**Density of states near the Fermi level and work function across a set of films with (100) faces that contain germanium**

Below are the density of states near the Fermi level and work function of 6 films with (100) faces that contain germanium. All values were calculated with RPBE using SIESTA 5.4.2.

```json
[
  {"crystal": "HfMnAl2Ge2(100)", "crystal structure": "–", "film": "8 Å, Hf at the surface", "DOS within 0.2 eV of the Fermi level (states/eV per atom)": 0.38, "work function (eV)": 3.005},
  {"crystal": "ZrNiGe2(100)", "crystal structure": "Pmn2_1", "film": "3.9 Å", "DOS within 0.2 eV of the Fermi level (states/eV per atom)": 0.59, "work function (eV)": 4.117},
  {"crystal": "MnCrAl2Ge2(100)", "crystal structure": "–", "film": "8 Å, Cr at the surface", "DOS within 0.2 eV of the Fermi level (states/eV per atom)": 0.49, "work function (eV)": 4.135},
  {"crystal": "MnAl2FeGe2(100)", "crystal structure": "–", "film": "8 Å, Fe at the surface", "DOS within 0.2 eV of the Fermi level (states/eV per atom)": 0.55, "work function (eV)": 4.278},
  {"crystal": "MnAlGe(100)", "crystal structure": "–", "film": "8 Å, Mn at the surface", "DOS within 0.2 eV of the Fermi level (states/eV per atom)": 0.52, "work function (eV)": 4.319},
  {"crystal": "CoNi3Si3Ge(100)", "crystal structure": "–", "film": "8 Å, Ge at the surface", "DOS within 0.2 eV of the Fermi level (states/eV per atom)": 0.44, "work function (eV)": 4.637}
]
```

Knowing the work function of a crystal in this table tells us little about its density of states near the Fermi level. Of the crystals in the table, ZrNiGe2(100) has the highest density of states near the Fermi level, at 0.59 states/eV per atom, and HfMnAl2Ge2(100) the lowest, at 0.38 states/eV per atom.